For this report I calculated the effective electron mass, volume per atom and minimum direct gap of 15 crystals of space group Imm2, using PBE in GPAW 26.7.0, and the results are gathered in the table below.

```
crystal      electron mass (mₑ)  volume per atom (Å³)  minimum direct gap (eV)
Al2InAsP2                 0.349                23.392                      1.3
ScPb2BiO6                 0.665                15.076                      1.6
MgZn2Te3                  0.113                30.965                      1.5
AlB2As3                   0.352                16.840                      0.8
HfTi2GeO8                 0.889                11.038                      1.5
Zn3TeSe2                  0.084                25.366                      0.9
Zr3Sn3N8                  0.226                13.672                      1.0
Al2GaAs3                  0.076                23.720                      1.2
ZrHfTi2O8                 1.279                11.810                      2.5
Al2Ga2InAs5               0.038                24.812                      0.5
Al4GaAs5                  0.090                23.668                      1.4
SrHfAl2O6                 1.205                10.670                      4.0
BaHfAl2O6                 1.604                11.293                      3.8
NaLiC2                    0.805                15.382                      3.5
Si2PbC3                   0.306                12.743                      0.8
```

On the whole, crystals with a larger effective electron mass also have a larger minimum direct gap, although the pattern is not perfect. AlB2As3 goes against this. Its effective electron mass is larger than that of Al4GaAs5 (0.352 mₑ against 0.090 mₑ), yet its minimum direct gap is smaller (0.8 eV against 1.4 eV). Likewise, Si2PbC3 has a larger effective electron mass than Al2GaAs3 (0.306 mₑ and 0.076 mₑ respectively), but the minimum direct gap of Si2PbC3 is smaller, with 0.8 eV against 1.2 eV. If the table is split into the 4 crystals that contain hafnium and the remainder, the mean minimum direct gap is 3.0 eV for the first group and 1.3 eV for the second.

The volumes here come from PBE, which usually overestimates them a little, so the densities are likely to be slightly low.